A computational survey of band gap and mean nearest-neighbour distance in sheets that contain germanium

Using CP2K 2026.2 at the PBE level, we have calculated the band gap and mean nearest-neighbour distance of 7 sheets that contain germanium. The results are collected in the table below.

| crystal | band gap (eV) | mean nearest-neighbour distance (Å) |
|---|---|---|
| CdGeI4 | 2.11 | 3.0460 |
| ZnGeI4 | 1.74 | 2.9321 |
| HgGeI4 | 1.12 | 3.0567 |
| GeSnSb4Te6Se2 | 0.57 | 2.9492 |
| GeSnSe3S | 0.29 | 2.5846 |
| Sc2GeTe3Se | 0.00 | 2.8164 |
| Ge2TeSeS2 | 0.00 | 2.5022 |

- On the whole, the data show a positive tendency, with a larger band gap mostly found alongside a larger mean nearest-neighbour distance.
- Comparing HgGeI4 with CdGeI4 illustrates a departure from the trend. With a mean nearest-neighbour distance of 3.0567 Å against 3.0460 Å, HgGeI4 might be expected to follow the pattern, yet its band gap of 1.12 eV is smaller than the 2.11 eV found for CdGeI4.
- Across the table, the mean nearest-neighbour distance spans from 2.5022 Å in Ge2TeSeS2 up to 3.0567 Å in HgGeI4.
- The mean nearest-neighbour distance of CdGeI4 (3.0460 Å) is very close to that of HgGeI4 (3.0567 Å), whereas their band gaps are distinctly different, at 2.11 eV and 1.12 eV respectively.